The change in volume per atom, maximum gap near the Fermi level and distance to the site's neighbours of 14 point defects in crystals that contain germanium were calculated with HSE06 in the unnamed plane-wave code, and the results are collected in the following table.

```
crystal,crystal structure,defect,change in volume (%),max. gap near the Fermi level (eV),mean distance to neighbours (Å)
GeS2,I-42d,12.5% Te,6.2,2.76,2.558
Ga4GeO8,C2/m,6.25% S,5.1,3.14,2.236
CaGe2O5,P-1,3.33% Se,3.1,3.73,2.342
Mg2Ge,antifluorite,"Ca-doped, cell of 24 atoms",2.7,0.65,2.851
Sc2Ge2O7,C2/m,"Sn-doped, cell of 33 atoms",2.1,5.89,1.932
Ge2N2O,Cmc2_1,4.17% P,1.2,4.07,2.234
GeSn4Te5,I4,"Pb-doped, cell of 40 atoms",1.1,0.91,3.185
GeN2,Pa-3,3.12% F,1.0,3.50,2.041
Na2Ge3P3,C2/m,"Sn-doped, cell of 48 atoms",0.9,1.29,2.718
GeO2,P4_12_12,"Ni-doped, cell of 24 atoms",0.2,1.66,1.773
CuIrGeS4,Imma,"Al-doped, cell of 28 atoms",-0.1,1.39,2.393
ZnAg2GeTe4,I-4,"Si-doped, cell of 32 atoms",-0.5,1.03,2.536
CdGeP2,I-42d,"Fe-doped, cell of 32 atoms",-1.3,1.45,2.442
GeTe,R3m,6.25% Fe,-1.4,0.83,2.952
```

If we order the crystals by distance to the site's neighbours, the maximum gap near the Fermi level mostly decreases along the list, so a larger distance to the site's neighbours tends to come with a smaller maximum gap near the Fermi level. One exception is CaGe2O5 with 3.33% Se compared with Ni-doped GeO2. Its distance to the site's neighbours of 2.342 Å exceeds the 1.773 Å of Ni-doped GeO2, while its maximum gap near the Fermi level of 3.73 eV is larger than the 1.66 eV of Ni-doped GeO2. Taking the 3 crystals that contain tellurium as one group, we find a mean distance to the site's neighbours of 2.891 Å, and for all other crystals 2.320 Å. The distance to the site's neighbours is largest for Pb-doped GeSn4Te5, at 3.185 Å, and smallest for Ni-doped GeO2, at 1.773 Å.